## Density, refractive index and maximum zone-centre phonon frequency without LO shift for a set of crystals of two elements

Each row holds one of 13 crystals of two elements, together with its density, refractive index and maximum zone-centre phonon frequency without LO shift. The values come from PBE calculations run in VASP 6.6.1.

```
crystal     structure  density (g/cm³)  long-wavelength refractive index  max. phonon at Γ, no LO shift (cm⁻¹)
CO2            P6_322             2.72                               1.8                               1307.27
Li2S     antifluorite             1.64                               2.0                                371.06
Sc2O3            R-3c             3.83                               2.2                                623.53
MgF2         fluorite             3.34                               1.4                                385.24
Ta2O5          I4/mmm             5.44                               2.0                               1021.06
MgO             Pm-3n             2.25                               1.6                                671.29
RbF       zinc blende             2.79                               1.3                                170.57
HfO2         fluorite            10.71                               2.3                                571.78
SiO2            P2_13             2.11                               1.5                               1204.62
YbS         rock salt             7.55                               2.3                                186.75
LiI         NiAs type             4.10                               2.0                                327.43
ZrO2         fluorite             6.10                               2.4                                548.44
HgS            P3_221             6.89                               2.5                                337.11
```

As a tendency, density and refractive index rise together. Entries with a higher density generally show a higher refractive index. For MgF2 and Li2S the tendency is reversed: density 3.34 g/cm³ against 1.64 g/cm³, refractive index 1.4 against 2.0, so MgF2 has the higher density but the lower refractive index. At the top end of the refractive index range stands HgS with 2.5. The bottom end is RbF with 1.3. A mean refractive index of 2.3 is found for the 3 crystals that contain sulfur, and one of 1.9 for all others.